Calculations with SCAN in VASP 6.6.1 provide the minimum direct gaps of the 13 crystals that contain titanium gathered in the table below. The crystal structures used here had been relaxed beforehand with r2SCAN. The mean atomic mass is listed alongside the calculated values, although it follows simply from the composition given by the formula.

```
crystal    structure  minimum direct gap (eV)  mean atomic mass (u)
Sr2HfTiO6       Pmm2                     3.07                 49.76
SrTi2PbO6     P4/mmm                     2.45                 48.65
HfTiO4          Pmmm                     2.28                 48.39
Sr2TiSnO6     P4/mmm                     2.78                 43.78
ZrTiGe2O6       Amm2                     2.78                 38.03
Zr3TiO8         Pmm2                     3.17                 37.46
KLaTi2O6      P4/mmm                     2.52                 36.97
BaCaTi2O6     P4/mmm                     2.32                 36.91
TiGeO4          R-3m                     4.49                 30.75
SrTiAl2O6     P4/mmm                     1.03                 28.54
TiO2          P2_1/c                     2.71                 26.62
TiO2            Pnma                     3.71                 26.62
TiO2          rutile                     2.17                 26.62
```

No clear connection between the minimum direct gap and the mean atomic mass can be made out in this table. Of the crystals listed, TiGeO4 has the largest minimum direct gap, 4.49 eV, and SrTiAl2O6 the smallest, at 1.03 eV. With respect to minimum direct gap, HfTiO4 and BaCaTi2O6 are almost alike, at 2.28 eV and 2.32 eV, yet the mean atomic mass is 48.39 u for the one and 36.91 u for the other.